This section collects net spin moments per atom for 17 crystals of space group Pmmm. The values are results of PBEsol calculations carried out with Quantum ESPRESSO. Unlike the other columns, the mean atomic mass is taken from the formula and not from the calculations.

```
crystal	mean atomic mass (u)	net moment per atom (μB)
MnCoNi3Pt3	109.4	1.04
BaSrTiMnO6	42.4	0.30
MnCoNi5Ir	74.9	1.09
Mn2Ni3Pt3	108.9	1.14
TiNbVWO8	42.0	0.19
TiTaNb2O8	45.2	0.01
FeNiPdPt	104.0	1.18
CoNi8Pt3	92.8	0.69
VFeCo2N	47.7	0.63
Ni3Pt	92.8	0.58
MnCoNi2	57.8	0.00
Ti2NbVO8	30.6	0.13
FeNi5	58.2	0.97
TiMnGa2	60.6	0.59
HfTi2WO8	48.8	0.08
Fe2CoNi2Pt3	109.2	1.29
Mn2Ni4AuPd	81.0	1.22
```

There is a general tendency for the mean atomic mass to be higher in crystals whose net spin moment per atom is larger. Against this trend, BaSrTiMnO6 has a larger net spin moment per atom than MnCoNi2 (0.30 μB versus 0.00 μB), and still the mean atomic mass of BaSrTiMnO6 is lower: 42.4 u against 57.8 u. These calculations say nothing about whether all of the crystals can be made, and some of them have so far been described only on paper.